### Calculated mean nearest-neighbour distance, electron affinity and surface energy of films with (11-20) faces

This table collects the calculated mean nearest-neighbour distance, electron affinity and surface energy of 6 films with (11-20) faces. All values come from PBEsol calculations carried out in GPAW.

```
crystal         crystal structure   film  mean nearest-neighbour distance (Å)  electron affinity (eV)  surface energy (J/m²)
Cd2TeSe(11-20)               P3m1  6.7 Å                                 2.63                   3.919                  0.271
GaAs(11-20)              wurtzite  6.0 Å                                 2.45                   4.525                  0.643
LiNbS3(11-20)                 R-3  9.2 Å                                 2.34                   5.492                  0.379
Rb2PdC2(11-20)              P-3m1  5.3 Å                                 2.06                   0.606                  0.232
VGaC2(11-20)               P6_3mc  8.3 Å                                 1.89                   4.145                  2.003
GeSe(11-20)                   R3m  3.9 Å                                 2.57                   4.067                  0.275
```

The surface energies and electron affinities broadly rise together: crystals with a higher surface energy mostly show a larger electron affinity. The tendency does not hold for VGaC2(11-20) and LiNbS3(11-20). Here the crystal with the higher surface energy, VGaC2(11-20) (2.003 J/m² against 0.379 J/m²), has the smaller electron affinity (4.145 eV against 5.492 eV). The surface energy ranges from 0.232 J/m² for Rb2PdC2(11-20) to 2.003 J/m² for VGaC2(11-20).